# Crystals that contain selenium and their calculated minimum direct gap and density

The minimum direct gap and density given here for 10 crystals that contain selenium were obtained by calculation, with vdW-DF-cx as the method and SIESTA 5.4.2 as the code.

```
crystal               minimum direct gap (eV)  density (g/cm³)
Zn2SeS (R3m)                            1.588             4.77
Pb8SeS7 (P2/m)                          0.396             7.60
GeSe2 (Ibam)                            0.759             4.38
Sr3SiSe (P3m1)                          0.633             3.67
W2Se3S (P3m1)                           1.314             8.92
ZrHfSe2O2 (Pmm2)                        0.746             6.45
HgPbTeSe (R3m)                          0.590             6.93
Cd6Se5S (P3m1)                          0.680             5.35
WSe2 (P6_3/mmc)                         1.552             9.22
GaAgSeS (I2_12_12_1)                    0.750             5.13
```

Within this set of crystals, the density does not depend on the minimum direct gap in any evident manner. Looking at the minimum direct gap column, Zn2SeS stands at the top with 1.588 eV, whereas Pb8SeS7, at 0.396 eV, has the smallest minimum direct gap of the table.